# Mean nearest-neighbour distances of crystals of space group P2_1/c

This entry gives mean nearest-neighbour distances for 12 crystals of space group P2_1/c. The values come from PET-OMAD-S calculations in UPET. Mean atomic mass does not depend on the calculations. The formula fixes it.

| crystal | mean atomic mass (u) | mean nearest-neighbour distance (Å) |
|---|---|---|
| V2O5 | 26 | 1.6817 |
| LiNbO3 | 30 | 1.9019 |
| WTeO6 | 51 | 1.9116 |
| SnO2 | 50 | 1.9883 |
| NbWO4 | 57 | 1.9900 |
| HgP4 | 65 | 2.2482 |
| FeTeS | 72 | 2.3660 |
| RuPSe | 70 | 2.3792 |
| OsSbSe | 130 | 2.5037 |
| HfSe2 | 112 | 2.6574 |
| SrMgTe4 | 104 | 2.8947 |
| NaSb | 72 | 3.0382 |

NaSb has the largest mean nearest-neighbour distance in the table, 3.0382 Å. V2O5 has the smallest mean nearest-neighbour distance, 1.6817 Å. The mean nearest-neighbour distance follows the mean atomic mass in most cases. A higher mean atomic mass tends to mean a larger mean nearest-neighbour distance. OsSbSe goes against this: its mean atomic mass is higher than that of NaSb (130 u against 72 u), yet its mean nearest-neighbour distance is smaller (2.5037 Å against 3.0382 Å).